## Worked example: the band gap, effective hole mass and effective electron mass of crystals that contain indium

Here we look at 15 crystals that contain indium. Their band gap, effective hole mass and effective electron mass, as listed below, are results of calculations with mBJ, performed in VASP. All structures had been relaxed beforehand, using r2SCAN. The mean atomic mass given in the table is not a result of the calculations. It follows directly from the chemical formula.

```
crystal	structure	band gap (eV)	mean atomic mass (u)	hole mass (mₑ)	electron mass (mₑ)
Al2In4SbAs5	Cm	0.466	84.13	0.17	0.07
In3AsP2	Pmm2	1.141	80.22	0.22	0.09
AlIn3As2P2	Cmm2	1.501	72.90	0.27	0.12
Sc3Al2InN6	Pmm2	1.958	32.31	0.53	0.56
AlGa3In2N6	P31m	2.381	45.82	0.59	0.22
Sc3InN4	P2_1/m	1.742	38.21	0.60	0.55
La2Sc8AlInN12	C2/m	1.579	39.47	0.62	0.53
AlInSe3	R-3	1.022	75.74	0.64	0.10
Sc3Al2InN6	Cm	2.051	32.31	0.79	0.56
Y2AlIn3N6	Cm	1.430	52.77	0.80	0.16
ScAl3In4N8	Pm	1.975	43.58	0.85	0.27
CaZrIn2O6	R32	4.107	45.69	1.70	1.18
In2Ge2O7	C2/m	4.321	44.26	2.00	0.35
AlInO3	R-3	4.441	37.96	2.52	0.37
Sc3InO6	Cm	5.013	34.57	2.98	2.03
```

Broadly speaking, the effective hole mass increases with the band gap in this set, so that a larger band gap generally means a larger effective hole mass. Not every crystal fits this picture. For AlGa3In2N6 the band gap is 2.381 eV, which is larger than the 1.430 eV of Y2AlIn3N6, but for Y2AlIn3N6 the effective hole mass is 0.80 mₑ, and that of AlGa3In2N6, 0.59 mₑ, is smaller. The 4 crystals that contain oxygen have a mean band gap of 4.470 eV, while the others have a mean of 1.568 eV. The band gap ranges from 0.466 eV for Al2In4SbAs5 to 5.013 eV for Sc3InO6. A word of caution is in order. Calculations like these do not reveal whether all of these crystals can be made, and some are known only on paper.